**Table: gap between filled and empty levels and defect formation energy for point defects in crystals that contain oxygen**

This page gives calculated gap between filled and empty levels and defect formation energy for 18 point defects in crystals that contain oxygen. The calculations were done in VASP at the PBEsol level.

```json
[
  {"crystal": "LaYTa2O8", "crystal structure": "C2", "defect": "Ta vacancy (site 1 of 2), cell of 23 atoms", "gap between filled and empty levels (eV)": 0.0, "defect formation energy (eV)": 17.145},
  {"crystal": "ScBiTeO2", "crystal structure": "Fmm2", "defect": "Sc vacancy, −2% biaxial strain in the (110) plane, cell of 24 atoms", "gap between filled and empty levels (eV)": 0.0, "defect formation energy (eV)": 7.275},
  {"crystal": "HfWO5", "crystal structure": "Pmma", "defect": "Hf vacancy, cell of 27 atoms", "gap between filled and empty levels (eV)": 0.0, "defect formation energy (eV)": 15.975},
  {"crystal": "Ta3NbO10", "crystal structure": "Amm2", "defect": "Ta vacancy (site 3 of 3), cell of 27 atoms", "gap between filled and empty levels (eV)": 0.1, "defect formation energy (eV)": 18.503},
  {"crystal": "Cr2O3", "crystal structure": "R-3c", "defect": "H interstitial, cell of 41 atoms", "gap between filled and empty levels (eV)": 0.3, "defect formation energy (eV)": 1.663},
  {"crystal": "WO3", "crystal structure": "P2_1/c", "defect": "W vacancy (site 1 of 2), cell of 31 atoms", "gap between filled and empty levels (eV)": 0.5, "defect formation energy (eV)": 3.064},
  {"crystal": "Li5TaO5", "crystal structure": "C2/m", "defect": "Ta-on-Li antisite (site 2 of 3), cell of 33 atoms", "gap between filled and empty levels (eV)": 0.5, "defect formation energy (eV)": 4.150},
  {"crystal": "Cu7AgO4", "crystal structure": "C2/m", "defect": "Ag-on-Cu antisite (site 4 of 4), cell of 36 atoms", "gap between filled and empty levels (eV)": 0.5, "defect formation energy (eV)": 0.635},
  {"crystal": "Li2MnO3", "crystal structure": "C2/m", "defect": "O vacancy (site 2 of 2), cell of 35 atoms", "gap between filled and empty levels (eV)": 1.2, "defect formation energy (eV)": 3.602},
  {"crystal": "Cs2PbO3", "crystal structure": "Cmcm", "defect": "O vacancy (3-fold site), cell of 35 atoms", "gap between filled and empty levels (eV)": 1.4, "defect formation energy (eV)": 1.236},
  {"crystal": "Mg3ZnO4", "crystal structure": "Pmm2", "defect": "O vacancy (site 1 of 4), +0.75% biaxial strain in the (010) plane, cell of 31 atoms", "gap between filled and empty levels (eV)": 1.7, "defect formation energy (eV)": 5.353},
  {"crystal": "MgZnO2", "crystal structure": "P-3m1", "defect": "Mg-on-Zn antisite (site 1 of 2), cell of 48 atoms", "gap between filled and empty levels (eV)": 2.0, "defect formation energy (eV)": -2.934},
  {"crystal": "CaSeO4", "crystal structure": "P6_222", "defect": "O interstitial, cell of 37 atoms", "gap between filled and empty levels (eV)": 2.3, "defect formation energy (eV)": 1.876},
  {"crystal": "MgAlInO4", "crystal structure": "R3m", "defect": "In-on-Al antisite, cell of 28 atoms", "gap between filled and empty levels (eV)": 2.4, "defect formation energy (eV)": 4.255},
  {"crystal": "AlInO3", "crystal structure": "R3c", "defect": "Al-on-In antisite, cell of 40 atoms", "gap between filled and empty levels (eV)": 2.6, "defect formation energy (eV)": -3.127},
  {"crystal": "SiGeO4", "crystal structure": "P-42_1m", "defect": "Ge-on-Si antisite, cell of 24 atoms", "gap between filled and empty levels (eV)": 2.9, "defect formation energy (eV)": 3.213},
  {"crystal": "HfTiO4", "crystal structure": "P2_12_12", "defect": "Hf-on-Ti antisite, cell of 24 atoms", "gap between filled and empty levels (eV)": 3.0, "defect formation energy (eV)": -1.497},
  {"crystal": "Zr3GeO8", "crystal structure": "I-42m", "defect": "Zr-on-Ge antisite, cell of 48 atoms", "gap between filled and empty levels (eV)": 4.1, "defect formation energy (eV)": -4.412}
]
```

On the whole, the gap between filled and empty levels and the defect formation energy move in opposite directions: a larger gap between filled and empty levels tends to come with a lower defect formation energy. The In-on-Al antisite in MgAlInO4 and the Ag-on-Cu antisite in Cu7AgO4 do not follow this. The gap between filled and empty levels of the In-on-Al antisite in MgAlInO4 is larger (2.4 eV versus 0.5 eV), but its defect formation energy of 4.255 eV is higher than the 0.635 eV of the Ag-on-Cu antisite in Cu7AgO4. Defects are treated as neutral throughout, and their energies are for atoms exchanged with the pure elements.